### Films that contain cobalt: density of states near the Fermi level and work function

Below are vdW-DF-cx results for 6 films that contain cobalt. The calculations were run in SIESTA and give the density of states near the Fermi level and work function of each crystal. The crystal structures were relaxed beforehand with PBEsol.

```json
[
  {"crystal": "AlCo(001)", "crystal structure": "P2_13", "film": "11.4 Å", "DOS within 0.2 eV of the Fermi level (states/eV per atom)": 1.09, "work function (eV)": 4.42},
  {"crystal": "Co2CuAg(010)", "crystal structure": "Cm", "film": "3.9 Å", "DOS within 0.2 eV of the Fermi level (states/eV per atom)": 1.07, "work function (eV)": 4.25},
  {"crystal": "TiAlCo2(110)", "crystal structure": "P4/mmm", "film": "4.1 Å", "DOS within 0.2 eV of the Fermi level (states/eV per atom)": 0.84, "work function (eV)": 4.30},
  {"crystal": "MnGaCo2(110)", "crystal structure": "Heusler", "film": "6.0 Å", "DOS within 0.2 eV of the Fermi level (states/eV per atom)": 1.02, "work function (eV)": 4.57},
  {"crystal": "NbCo3(111)", "crystal structure": "Cu3Au type", "film": "8.3 Å", "DOS within 0.2 eV of the Fermi level (states/eV per atom)": 1.63, "work function (eV)": 4.59},
  {"crystal": "FeCo2(001)", "crystal structure": "Cmcm", "film": "6.1 Å", "DOS within 0.2 eV of the Fermi level (states/eV per atom)": 1.20, "work function (eV)": 4.84}
]
```

Of all crystals listed, NbCo3(111) has the highest density of states near the Fermi level (1.63 states/eV per atom). TiAlCo2(110) has the lowest density of states near the Fermi level (0.84 states/eV per atom). There is a tendency for work function and density of states near the Fermi level to move in the same direction. Crystals with a larger work function mostly show a higher density of states near the Fermi level. Compare TiAlCo2(110) with Co2CuAg(010). The work function is 4.30 eV for TiAlCo2(110) and 4.25 eV for Co2CuAg(010). The density of states near the Fermi level, however, is 0.84 states/eV per atom for TiAlCo2(110) and 1.07 states/eV per atom for Co2CuAg(010), so that of TiAlCo2(110) is lower. MnGaCo2(110) and NbCo3(111) are almost equal in work function. They are far apart in density of states near the Fermi level: 1.02 states/eV per atom against 1.63 states/eV per atom. Their values of work function are 4.57 eV and 4.59 eV.